The following table holds the density and band gap of 8 crystals that contain rubidium. The values come from calculations in GPAW 26.7.0 with r2SCAN.

| crystal | structure | density (g/cm³) | band gap (eV) |
|---|---|---|---|
| RbKMg2F6 | Fm-3m | 3.7 | 8.278 |
| RbBr | rock salt | 3.3 | 4.891 |
| Rb2S | antifluorite | 2.9 | 2.370 |
| CsRbSe | P4/nmm | 3.5 | 2.179 |
| Rb2TeBr6 | Fm-3m | 4.0 | 2.144 |
| RbScSe2 | R-3m | 4.3 | 1.778 |
| RbIn2AgBr8 | P-1 | 4.7 | 1.294 |
| Rb3Sr | Cu3Au type | 1.7 | 0.000 |

The density is highest for RbIn2AgBr8, at 4.7 g/cm³, and lowest for Rb3Sr, at 1.7 g/cm³. Ordering the crystals by density gives no recognisable order in the band gap. A mean density of 4.0 g/cm³ is found for the 3 crystals that contain bromine, compared with 3.2 g/cm³ for the rest.